For 6 crystals of space group Pm-3m, the density of states near the Fermi level, lattice parameter a and density given below were obtained from OFR2 calculations performed with VASP. Unlike the other columns, the mean atomic mass is determined by the formula alone and is not a result of the calculations.

```
crystal  mean atomic mass (u)  DOS within 0.2 eV of the Fermi level (states/eV per atom)  a (Å)  density (g/cm³)
Cd3SnO                   94.4                                                        0.4  4.637             7.86
Zn3SnO                   66.2                                                        0.4  4.261             7.10
Ti3VN4                   31.3                                                        0.6  4.201             5.61
Ca3GaO                   41.2                                                        0.7  4.740             3.21
Ba3GaO                   99.5                                                        1.0  5.360             5.37
Sr3GaO                   69.7                                                        1.0  5.086             4.40
```

- Of all entries, Ba3GaO shows the largest lattice parameter a, 5.360 Å, and Ti3VN4 the smallest, 4.201 Å.
- The lattice parameter a tends to be larger where the density of states near the Fermi level is higher, although the trend is not strict.
- Not all crystals follow this pattern. The density of states near the Fermi level is higher for Ti3VN4 (0.6 states/eV per atom) than for Cd3SnO (0.4 states/eV per atom), whereas the lattice parameter a of Ti3VN4 (4.201 Å) is smaller than that of Cd3SnO (4.637 Å).
- Along the series Ca3GaO 4.740 Å, Sr3GaO 5.086 Å, Ba3GaO 5.360 Å, in which a single element is replaced by its heavier congener, the lattice parameter a rises monotonically.